**Table of volume per atom, density and formation energy for crystals of space group C2/m**

The table below covers 6 crystals of space group C2/m. For each one it gives the volume per atom, density and formation energy as I computed them with PBE+D3(BJ) in VASP 6.6.1.

| crystal | volume per atom (Å³) | density (g/cm³) | formation energy (eV/atom) |
|---|---|---|---|
| ZrTi2SnTe8 | 28.07 | 6.54 | −0.544 |
| TiTaTe2S2 | 22.37 | 6.78 | −0.886 |
| VSnSe4 | 22.30 | 6.03 | −0.442 |
| Ta2Se3S2 | 21.72 | 7.24 | −0.708 |
| Ta2PdS6 | 18.66 | 6.53 | −0.951 |
| TiZnO3 | 11.48 | 4.66 | −2.311 |

VSnSe4 has the highest formation energy in the table at −0.442 eV/atom, and TiZnO3 has the lowest formation energy at −2.311 eV/atom. In general, the formation energy and the volume per atom go up together here. Where the formation energy is higher, the volume per atom tends to be larger too. I'd point to VSnSe4 and ZrTi2SnTe8 as one exception. The formation energy is −0.442 eV/atom for VSnSe4 and −0.544 eV/atom for ZrTi2SnTe8, while the volume per atom is 22.30 Å³ for VSnSe4 and 28.07 Å³ for ZrTi2SnTe8, so the volume per atom of VSnSe4 is smaller despite its higher formation energy.